We have now completed WC calculations in SIESTA for 7 crystals of space group Fm-3m that contain chlorine, and the table below gives the resulting mean nearest-neighbour distance and effective electron mass for each of them.

| crystal | mean nearest-neighbour distance (Å) | electron mass (mₑ) |
|---|---|---|
| Ag2PtCl6 | 2.5188 | 0.472 |
| Li2PtCl6 | 2.5370 | 0.500 |
| Cs2PtCl6 | 2.6170 | 0.866 |
| Na2SnCl6 | 2.6703 | 0.366 |
| K2SnCl6 | 2.6932 | 0.408 |
| Rb2SnCl6 | 2.7053 | 0.439 |
| Cs2AgSbCl6 | 2.8445 | 0.356 |

The largest mean nearest-neighbour distance in the table belongs to Cs2AgSbCl6 (2.8445 Å), and the smallest to Ag2PtCl6 (2.5188 Å). As the effective electron mass becomes larger, the mean nearest-neighbour distance generally becomes smaller, though a few crystals may depart from this pattern. Against this trend, Cs2PtCl6 combines a larger effective electron mass than Ag2PtCl6 (0.866 mₑ versus 0.472 mₑ) with a mean nearest-neighbour distance that is larger (2.6170 Å versus 2.5188 Å). Along Na2SnCl6 2.6703 Å, K2SnCl6 2.6932 Å, Rb2SnCl6 2.7053 Å, where only one element is replaced by the next one down its group, each step brings a rise in the mean nearest-neighbour distance.